Calculated longitudinal speed of sound and bulk modulus of crystals of space group Amm2

The table below lists the longitudinal speed of sound and bulk modulus of 10 crystals of space group Amm2, all calculated with PBEsol in VASP.

```
crystal      longitudinal speed of sound (km/s)  bulk modulus (GPa)
TiPN3                                     9.152                 184
Al2In2BiAs3                               4.109                  55
Al3InAs3P                                 5.489                  71
Al2Ga2Sb3P                                4.699                  58
CoNiB2                                    8.076                 303
ZrSi3C4                                   8.694                 187
AlIn3O4                                   4.900                  96
TiTaGe2                                   4.787                 156
Nb2WCN2                                   7.971                 357
Cd4SeS3                                   4.016                  59
```

On the whole, the bulk modulus rises along with the longitudinal speed of sound: where the longitudinal speed of sound is higher, the bulk modulus is usually higher too. Not every pair follows the trend. Compare TiPN3 and Nb2WCN2: the longitudinal speed of sound is 9.152 km/s for TiPN3 and 7.971 km/s for Nb2WCN2, while the bulk modulus is 184 GPa and 357 GPa, so here the bulk modulus is lower for the crystal whose longitudinal speed of sound is higher. These results do not establish that every crystal listed can be made, and some of them exist only on paper.